# Computed band gap, electron affinity and ionisation energy, films with (11-20) faces

Below are the band gap, electron affinity and ionisation energy for 9 films with (11-20) faces. All values are my own calculations, done with optB88-vdW in CP2K. Before these calculations I had relaxed all crystal structures with PBE.

| crystal | crystal structure | film | band gap (eV) | electron affinity (eV) | ionisation energy (eV) |
|---|---|---|---|---|---|
| Al4GaSbAs4(11-20) | R3m | 6.2 Å | 0.302 | 4.85 | 5.154 |
| Ga2PN(11-20) | R3m | 7.1 Å | 0.899 | 4.64 | 5.537 |
| HfAlN2F(11-20) | P-6m2 | 6.6 Å | 0.162 | 4.47 | 4.629 |
| B2PN(11-20) | P3m1 | 7.2 Å | 1.174 | 3.99 | 5.168 |
| AlGa4As5(11-20) | R3m | 8.1 Å | 1.127 | 3.92 | 5.051 |
| Al3As2P(11-20) | P3m1 | 4.0 Å | 2.175 | 3.89 | 6.061 |
| TiSiC2(11-20) | P6_3mc | 6.4 Å | 0.710 | 3.71 | 4.417 |
| AlGaB2N4(11-20) | P3m1 | 7.2 Å | 2.066 | 3.31 | 5.376 |
| NaYS2(11-20) | R-3m | 6.0 Å | 1.647 | 3.10 | 4.748 |

Sorting by band gap roughly reverses the order by electron affinity, since larger band gaps tend to come with smaller electron affinities. I note B2PN(11-20) against TiSiC2(11-20) as an exception: the band gap is 1.174 eV vs. 0.710 eV, so the band gap of B2PN(11-20) is larger, while its electron affinity, 3.99 eV, is larger than the 3.71 eV I get for TiSiC2(11-20). Al3As2P(11-20) has the largest band gap in the table, 2.175 eV, and HfAlN2F(11-20) has the smallest band gap, 0.162 eV.